**Crystals of space group I-4m2 that contain phosphorus: lattice parameter a and formation energy**

The 9 crystals of space group I-4m2 that contain phosphorus in this table are compared by lattice parameter a and formation energy. The calculations used WC and were run in GPAW. Unlike the calculated properties, the mean atomic mass requires nothing beyond the formula.

```
crystal,a (Å),mean atomic mass (u),formation energy (eV/atom)
Al3P2N,3.6423,26,-0.6678
AlB2AsP2,3.4397,31,-0.1819
Al3AsP2,3.9197,36,-0.5506
Al3SbP2,4.0310,44,-0.3951
Al3Sb2P,4.1905,59,-0.2403
In3AsP2,4.2032,80,-0.2091
Ga3Sb2P,4.1786,81,-0.1614
AlIn2Sb2P,4.3581,89,-0.1210
In3Sb2P,4.4504,103,-0.0867
```

With some exceptions, the crystals with larger lattice parameters a are also those with higher mean atomic masses. The tendency does not hold for Al3P2N and AlB2AsP2. The lattice parameter a of Al3P2N, 3.6423 Å, is larger than that of AlB2AsP2, 3.4397 Å, but its mean atomic mass, 26 u, is lower than the 31 u of AlB2AsP2. Among the 5 crystals that contain antimony, the lattice parameter a averages 4.2417 Å, and among the others it averages 3.8012 Å.